Minimum direct gaps: crystals of three elements

This table holds calculated minimum direct gaps for 7 crystals of three elements. The method is LDA, and the program is SIESTA 5.4.2. The crystal structures were relaxed beforehand with PBEsol, a different method from the one used here. Mean atomic mass is given for reference. It is determined by the formula, not computed.

```
crystal	structure	minimum direct gap (eV)	mean atomic mass (u)
ZnCdSe2	P3m1	0.68	83.93
Zn3CdS4	Amm2	1.90	54.60
Cd2SiO4	Pbam	1.00	45.27
CsHF2	I4/mcm	6.39	42.98
Zn2As2O7	C2/m	2.19	35.69
Ca2As2O7	C2/m	3.26	31.09
Zn2Al2O5	P6_3/mmc	2.28	29.41
```

Crystals with a larger minimum direct gap mostly have a lower mean atomic mass. CsHF2 and Zn2Al2O5 go against this. CsHF2 has the larger minimum direct gap, 6.39 eV to 2.28 eV, while its mean atomic mass of 42.98 u is higher than the 29.41 u of Zn2Al2O5. Split the table: 3 crystals contain cadmium. Their mean minimum direct gap is 1.19 eV, against 3.53 eV for the rest. The minimum direct gap ranges from 0.68 eV for ZnCdSe2 up to 6.39 eV for CsHF2.